The table lists the surface energy, mean nearest-neighbour distance, work function and density of states near the Fermi level of 7 films with (10-10) faces that contain antimony, calculated with PBE in VASP.

```
crystal         crystal structure    film  surface energy (J/m²)  mean nearest-neighbour distance (Å)  work function (eV)  DOS within 0.2 eV of the Fermi level (states/eV per atom)
PtSb2(10-10)                P-3m1   6.9 Å                    0.6                               2.6388                 4.5                                                       0.67
HfNi2Sb(10-10)           P6_3/mmc  11.0 Å                    2.0                               2.5111                 3.8                                                       0.66
NiSb(10-10)             NiAs type  13.7 Å                    0.8                               2.5670                 4.5                                                       0.64
MnSb(10-10)             NiAs type  10.6 Å                    0.8                               2.7179                 4.6                                                       0.56
PtSb(10-10)             NiAs type  14.6 Å                    0.6                               2.7541                 4.5                                                       0.55
In6Sb5P(10-10)              P-3m1   7.3 Å                    0.3                               2.8770                 4.1                                                       0.37
CuAuSb2(10-10)              P-3m1  11.3 Å                    0.3                               2.6795                 4.3                                                       0.31
```

The mean nearest-neighbour distance ranges from 2.5111 Å for HfNi2Sb(10-10) to 2.8770 Å for In6Sb5P(10-10). As a tendency, mean nearest-neighbour distance and surface energy move in opposite directions across these crystals. The tendency does not hold for MnSb(10-10) and PtSb2(10-10). With 2.7179 Å against 2.6388 Å, MnSb(10-10) leads in mean nearest-neighbour distance, while its surface energy of 0.8 J/m² is higher than the 0.6 J/m² of PtSb2(10-10).